Table of crystals that contain hafnium with band gaps

We calculate band gaps for 10 crystals that contain hafnium with HSE06, running VASP, and list the results below. We take structures that were relaxed beforehand with PBE+D3(BJ), not with the method of these calculations. The mean atomic mass is not a calculated result. It follows directly from the formula.

```
crystal            band gap (eV)  mean atomic mass (u)
HfSnO4 (P-3m1)             3.763                  60.2
ZrHfTeSeS2 (Pm)            0.000                  90.1
HfCl4 (P2/c)               5.238                  64.1
HfO2 (CdI2 type)           6.147                  70.2
HfVSe3S (P3m1)             0.000                  83.1
HfSb2H2O6 (P-3m1)          4.677                  47.3
HfPtSe3S (Pm)              0.417                 107.1
HfTiBr6Cl2 (P2)            2.930                  77.7
Zr4HfSe5S5 (P3m1)          0.831                  73.2
LiHf2CuSe5 (Cmcm)          1.034                  91.4
```

The table shows the mean atomic mass mostly running against the band gap: larger band gap, lower mean atomic mass. HfO2 and HfSnO4 do not fit the tendency. With the larger band gap (6.147 eV against 3.763 eV), HfO2 still has the higher mean atomic mass (70.2 u against 60.2 u).